## Calculated shear modulus and longitudinal speed of sound for crystals that contain nitrogen

The table below lists 9 crystals that contain nitrogen with their shear modulus and longitudinal speed of sound, all of them calculated with PET-OMat-S in UPET.

| crystal | structure | shear modulus (GPa) | longitudinal speed of sound (km/s) |
|---|---|---|---|
| AlGa2In5As2N6 | Imm2 | 46.15 | 5.20 |
| AlGaIn3N5 | R3m | 66.72 | 6.11 |
| Ga6PN5 | P31m | 92.34 | 6.93 |
| HfTiNbVN4 | P2/m | 134.41 | 7.17 |
| HfTi2NbN4 | P2/m | 135.89 | 7.29 |
| Zr3Hf2MoN6 | Cm | 138.35 | 6.70 |
| HfNbCN | I4_1md | 154.58 | 6.62 |
| ZrTi2CN2 | P3m1 | 155.79 | 8.82 |
| Hf2Ti3C2N3 | R3m | 167.20 | 7.37 |

Looking across the table, a higher longitudinal speed of sound tends to come with a higher shear modulus. An exception is HfTiNbVN4: its longitudinal speed of sound is higher than that of HfNbCN (7.17 km/s against 6.62 km/s), yet its shear modulus is lower (134.41 GPa against 154.58 GPa). If you split the table, the 3 crystals that contain gallium come to a mean shear modulus of 68.40 GPa, and the rest to 147.70 GPa. Hf2Ti3C2N3 comes out with the highest shear modulus in the table, 167.20 GPa, while AlGa2In5As2N6 has the lowest, 46.15 GPa.